**Crystals of three elements: elastic constant C33 and density**

This table collects calculated elastic constant C33 and density for 12 crystals of three elements, obtained with EAM in LAMMPS.

```
crystal   structure  C33 (GPa)  density (g/cm³)
Fe6NiCu      P4/mmm        193             8.02
Ni2PdPt       I-4m2        255            13.61
Co5Ag6Au       P3m1        217            10.70
AlCu2Pt         R3m        257            11.31
AlCu2Pt       P-3m1         99            10.97
TiTaAg2       P-6m2        198            10.41
TiPtMo2    P4_2/mmc        406            11.03
TiTaCo6      P4/mmm        231             9.68
Fe2CoNi2       I4mm        159             8.51
Fe2NiAg        P3m1        202             8.73
Fe8CoNi3      P-3m1        263             8.25
Zr2Co3Ni       R-3m        259             8.40
```

For these crystals, knowing the elastic constant C33 says little about the density. On average, the density is 11.73 g/cm³ for the 4 crystals that contain platinum and 9.09 g/cm³ for the rest. The density ranges from 8.02 g/cm³ for Fe6NiCu to 13.61 g/cm³ for Ni2PdPt. A similar elastic constant C33 does not mean a similar density here: AlCu2Pt (R3m) and Zr2Co3Ni have 257 GPa and 259 GPa, but 11.31 g/cm³ and 8.40 g/cm³.